# Exercise: effective electron mass, effective hole mass and band gap for a set of crystals that contain selenium

We calculated the effective electron mass, effective hole mass and band gap for 8 crystals that contain selenium with mBJ in VASP. The results are given in the table. The calculations started from structures that had been relaxed with r2SCAN+rVV10. Only the mean atomic mass was independent of the calculations, being fixed by the formula of each crystal.

```
crystal   structure  mean atomic mass (u)  electron mass (mₑ)  hole mass (mₑ)  band gap (eV)
Se2C           Pa-3                 56.65               2.118           1.398          2.780
HgPbSe2          Cm                141.43               0.476           0.604          1.125
CdPbSe2          Cm                119.39               0.386           0.220          0.741
Ge4Se3S          Pm                 69.94               0.290           1.159          1.287
GeSnTeSe     Pmc2_1                 99.48               0.263           0.356          0.724
SnSe           Cmcm                 98.84               0.207           0.120          0.438
ZnPbSe2          Cm                107.63               0.206           0.351          1.165
MgPbSe2          Cm                 97.36               0.184           0.203          1.175
```

Reading down the column, we found the largest effective hole mass for Se2C (1.398 mₑ) and the smallest effective hole mass for SnSe (0.120 mₑ). Crystals with a larger effective hole mass mostly had a larger effective electron mass as well, though the tendency was not strict. Comparing GeSnTeSe with CdPbSe2 gave a counterexample. The effective hole mass of GeSnTeSe, 0.356 mₑ, was larger than that of CdPbSe2, 0.220 mₑ, whereas its effective electron mass, 0.263 mₑ, was smaller than the 0.386 mₑ found for CdPbSe2. The values ZnPbSe2 0.351 mₑ, CdPbSe2 0.220 mₑ, HgPbSe2 0.604 mₑ showed that the effective hole mass did not simply rise or fall as one element was taken further down its group.